# Results: mean nearest-neighbour distance and density of states near the Fermi level of crystals of space group P-6m2 that contain nitrogen

This section reports the mean nearest-neighbour distance and density of states near the Fermi level of 12 crystals of space group P-6m2 that contain nitrogen. The values were calculated with CP2K 2026.2, using LDA.

```
crystal	mean nearest-neighbour distance (Å)	DOS within 0.2 eV of the Fermi level (states/eV per atom)
CoBN2	1.61	0.39
MgSiN2	1.85	0.54
CdSiN2	1.93	0.40
ZnSnN2	1.96	0.27
Mn2AsN	2.10	0.73
Ga2PN	2.10	0.05
TiMoN2	2.13	0.36
ZrTiN2	2.16	0.26
Mg2MoN2Cl	2.17	0.34
Mo2PN	2.25	0.61
Ti4ZnPbN2	2.26	0.58
Zr4AlInN2	2.43	0.37
```

The mean nearest-neighbour distances range from 1.61 Å for CoBN2 to 2.43 Å for Zr4AlInN2. No clear relation between mean nearest-neighbour distance and density of states near the Fermi level is apparent in this table.